Table: surface energy, minimum direct gap, ionisation energy and electron affinity for films that contain nitrogen

Here are the calculated surface energy, minimum direct gap, ionisation energy and electron affinity for 10 films that contain nitrogen, obtained with PBEsol in GPAW 26.7.0.

| crystal | crystal structure | film | surface energy (J/m²) | minimum direct gap (eV) | ionisation energy (eV) | electron affinity (eV) |
|---|---|---|---|---|---|---|
| AlIn2N3(010) | Imm2 | 5.1 Å | 1.7 | 0.6 | 4.760 | 4.51 |
| MgSnN2(11-20) | P3m1 | 3.4 Å | 1.3 | 1.4 | 5.592 | 4.32 |
| Ca2HN(10-10) | P-3m1 | 12.0 Å | 0.9 | 0.8 | 2.057 | 1.35 |
| MgSiN2(11-20) | P3m1 | 6.2 Å | 1.1 | 1.9 | 4.996 | 3.09 |
| CsReN2F2(001) | C2/c | 6.1 Å | 0.2 | 1.7 | 5.381 | 3.69 |
| AlBN2(010) | Cm | 4.0 Å | 2.7 | 1.1 | 4.830 | 3.77 |
| ZrNF(110) | half-Heusler | 9.1 Å | 1.1 | 3.0 | 4.901 | 2.03 |
| ZnCdNCl(11-20) | R3m | 5.2 Å | 0.5 | 1.0 | 5.034 | 4.06 |
| AlBAsN(11-20) | R3m | 8.1 Å | 1.2 | 0.9 | 4.868 | 4.27 |
| YScAlN3(11-20) | P3m1 | 8.0 Å | 2.3 | 0.9 | 3.211 | 2.52 |

Of the crystals in the table, ZrNF(110) has the largest minimum direct gap, 3.0 eV, and AlIn2N3(010) the smallest minimum direct gap, 0.6 eV. As a tendency, a larger minimum direct gap goes with a higher ionisation energy. ZrNF(110) and MgSnN2(11-20) go against this. The minimum direct gap of ZrNF(110) is larger (3.0 eV against 1.4 eV), but its ionisation energy is lower (4.901 eV against 5.592 eV). Split the table by whether the crystals contain aluminium: the 4 that do average 0.9 eV in minimum direct gap, the others 1.6 eV.